# Calculated mean nearest-neighbour distance, longitudinal speed of sound and minimum optical phonon frequency of crystals of space group P-3m1

The table lists the mean nearest-neighbour distance, longitudinal speed of sound and minimum optical phonon frequency of 11 crystals of space group P-3m1, which we calculate with PBE in CP2K. We add the mean atomic mass from the formula. It is not a result of the calculations.

| crystal | mean nearest-neighbour distance (Å) | longitudinal speed of sound (km/s) | mean atomic mass (u) | min. optical phonon at Γ (cm⁻¹) |
|---|---|---|---|---|
| CdPb2Te2Se | 3.0974 | 3.016 | 143.5 | 29.7 |
| AgAuPd6Sn4 | 2.7849 | 3.679 | 118.2 | 28.2 |
| MnCdS2 | 2.6618 | 4.604 | 57.9 | 66.4 |
| ScInCu2O4 | 1.9379 | 5.835 | 43.9 | 40.1 |
| Pb3Se2S | 3.0651 | 3.372 | 135.3 | 40.0 |
| Cd2PbSe3 | 2.9200 | 3.546 | 111.5 | 34.4 |
| SiGe | 2.4200 | 6.249 | 50.4 | 78.2 |
| LiSbS2 | 2.7546 | 4.342 | 48.2 | 64.1 |
| ScGaCu2O4 | 1.9181 | 6.301 | 38.2 | 38.0 |
| ScGa2InO6 | 2.0093 | 7.025 | 39.5 | 93.0 |
| Pb3SeS2 | 3.0253 | 3.480 | 127.4 | 31.8 |

The longitudinal speed of sound ranges from 3.016 km/s for CdPb2Te2Se to 7.025 km/s for ScGa2InO6. As a tendency, the table pairs a larger mean nearest-neighbour distance with a lower longitudinal speed of sound. SiGe and ScInCu2O4 go against this tendency: SiGe has the larger mean nearest-neighbour distance (2.4200 Å against 1.9379 Å), yet its longitudinal speed of sound is higher, 6.249 km/s against 5.835 km/s. Averaged over the 3 crystals that contain oxygen, the longitudinal speed of sound is 6.387 km/s, against 4.036 km/s for the remaining crystals.